### Maximum atomic spin moments of crystals that contain nickel

The maximum atomic spin moments listed here for 9 crystals that contain nickel are calculated values. We obtained them with r2SCAN+rVV10 in VASP. All crystal structures were first relaxed with r2SCAN, and the calculations were then done on those structures. No calculation went into the mean atomic mass. It is derived from the formula of each crystal.

```
crystal,mean atomic mass (u),max. spin moment of an atom (μB)
CrNiPdPt (P2/m),103,3.45
La2TiNiO6 (Fm-3m),48,1.63
Co2NiRhRu (Cm),76,2.03
Ga2NiO4 (I4/mmm),37,1.41
FeNi2Pd (R3m),70,3.04
Sr2NiTeO6 (I4/m),46,1.70
MnFeCo3Ni3 (P-4m2),58,3.60
NaNiO2 (C2/m),28,0.85
Sr2NiMoO6 (I4/m),43,1.67
```

Across the table, a higher mean atomic mass tends to go with a larger maximum atomic spin moment. Co2NiRhRu and MnFeCo3Ni3 are an example where the tendency fails: the mean atomic mass of Co2NiRhRu is higher (76 u against 58 u), and still its maximum atomic spin moment, 2.03 μB, is smaller than the 3.60 μB found for MnFeCo3Ni3. The maximum atomic spin moment ranges from 0.85 μB for NaNiO2 to 3.60 μB for MnFeCo3Ni3.